The table below collects the minimum optical phonon frequency, maximum zone-centre phonon frequency without LO shift, density and lattice parameter a for 6 crystals of space group Fd-3m that contain aluminium. Every value comes from a PET-OMat-S calculation carried out in UPET.

```
crystal   min. optical phonon at Γ (cm⁻¹)  max. phonon at Γ, no LO shift (cm⁻¹)  density (g/cm³)   a (Å)
LiAl                                  267                                 361.3              1.8  6.3386
ZnAl                                   83                                 201.7              4.6  6.4206
MgAl                                  158                                 261.1              2.2  6.7795
AlIn                                   89                                 133.1              5.2  7.1289
Al3O4                                 −50                                 615.1              3.5  8.2241
Al2Si2O7                             −191                                 945.9              3.9  9.0847
```

The lattice parameter a ranges from 6.3386 Å for LiAl up to 9.0847 Å for Al2Si2O7. Looking at the minimum optical phonon frequency and the lattice parameter a side by side, one tends to fall as the other rises: a higher minimum optical phonon frequency mostly comes with a smaller lattice parameter a. One departure from this trend is MgAl: its minimum optical phonon frequency of 158 cm⁻¹ is higher than that of ZnAl (83 cm⁻¹), yet its lattice parameter a, 6.7795 Å, is larger than the 6.4206 Å of ZnAl. Some frequencies in the phonon tables are listed as negative numbers. These represent imaginary frequencies, which indicate that the structure is not stable in this form.